## Computed values for crystals of space group Immm that contain oxygen: maximum zone-centre phonon frequency without LO shift, Young's modulus and volume per atom

The following table contains the maximum zone-centre phonon frequency without LO shift, Young's modulus and volume per atom of 6 crystals of space group Immm that contain oxygen. None of the values are measured. They were obtained from calculations with PBE in VASP.

```
crystal    max. phonon at Γ, no LO shift (cm⁻¹)  Young's modulus (GPa)  volume per atom (Å³)
Zr3GeO8                                  763.66                    238                 12.26
Mg4ZnO5                                  597.16                    255                  9.71
Mg4CdO5                                  594.12                    224                 10.52
Si3SnO8                                  887.31                    354                  9.17
SiGeSn2O8                                773.08                    275                 10.68
ZrHf3O8                                  769.98                    261                 12.79
```

Crystals with a higher maximum zone-centre phonon frequency without LO shift tend to have a higher Young's modulus as well, although the relation is not strict. The comparison of Zr3GeO8 with Mg4ZnO5 runs against this pattern. Although Zr3GeO8 has a higher maximum zone-centre phonon frequency without LO shift (763.66 cm⁻¹ versus 597.16 cm⁻¹), its Young's modulus of 238 GPa is lower than that of Mg4ZnO5 (255 GPa). The maximum zone-centre phonon frequency without LO shift ranges from 594.12 cm⁻¹ for Mg4CdO5 to 887.31 cm⁻¹ for Si3SnO8.